## The mean nearest-neighbour distance, minimum direct gap, density and lattice parameter c of crystals of space group Pmmn that contain nitrogen

The table lists the mean nearest-neighbour distance, minimum direct gap, density and lattice parameter c of 6 crystals of space group Pmmn that contain nitrogen, all calculated with PBE+D3(BJ) in VASP 6.6.1.

```
crystal  mean nearest-neighbour distance (Å)  minimum direct gap (eV)  density (g/cm³)  c (Å)
ZrNCl                                 2.2965                      1.8             3.98   8.06
TiBrN                                 2.1989                      0.6             4.34   8.27
ZrBrN                                 2.3451                      1.8             4.79   8.67
ZrIN                                  2.4135                      1.3             5.37   9.37
HfNCl                                 2.2765                      2.2             6.59   8.02
HfBrN                                 2.3264                      2.1             7.19   8.62
```

A larger lattice parameter c usually goes with a larger mean nearest-neighbour distance, although the trend is not strict. TiBrN and ZrNCl run against this trend: TiBrN has the larger lattice parameter c (8.27 Å against 8.06 Å), yet its mean nearest-neighbour distance is smaller, 2.1989 Å against 2.2965 Å. The lattice parameter c ranges from 8.02 Å for HfNCl to 9.37 Å for ZrIN.